## Calculated minimum optical phonon frequency, mean nearest-neighbour distance, Fermi velocity and maximum zone-centre phonon frequency without LO shift of crystals that contain silicon

The table lists the minimum optical phonon frequency, mean nearest-neighbour distance, Fermi velocity and maximum zone-centre phonon frequency without LO shift of 6 crystals that contain silicon, calculated with PBEsol in VASP.

| crystal | structure | min. optical phonon at Γ (cm⁻¹) | mean nearest-neighbour distance (Å) | mean Fermi velocity (×10⁵ m/s) | max. phonon at Γ, no LO shift (cm⁻¹) |
|---|---|---|---|---|---|
| MnSi2 | P4/mmm | 211.5 | 2.33 | 5.054 | 473.1 |
| HfCo2Si | P4/mmm | 121.5 | 2.46 | 2.942 | 356.0 |
| MgSiSb2 | P3m1 | 22.2 | 2.61 | 3.581 | 352.2 |
| RuMoSi | half-Heusler | 230.9 | 2.49 | 3.639 | 315.0 |
| TiTaSi | half-Heusler | 140.9 | 2.63 | 3.140 | 287.6 |
| PtSiPb | half-Heusler | 133.1 | 2.73 | 8.089 | 175.6 |

The largest mean nearest-neighbour distance in the table is that of PtSiPb, 2.73 Å, and the smallest is that of MnSi2, 2.33 Å. The maximum zone-centre phonon frequency without LO shift and the mean nearest-neighbour distance tend to change in opposite directions: crystals with a higher maximum zone-centre phonon frequency without LO shift mostly have a smaller mean nearest-neighbour distance. One exception is MgSiSb2. Its maximum zone-centre phonon frequency without LO shift is higher than that of RuMoSi (352.2 cm⁻¹ against 315.0 cm⁻¹), but its mean nearest-neighbour distance, 2.61 Å, is larger than that of RuMoSi, 2.49 Å.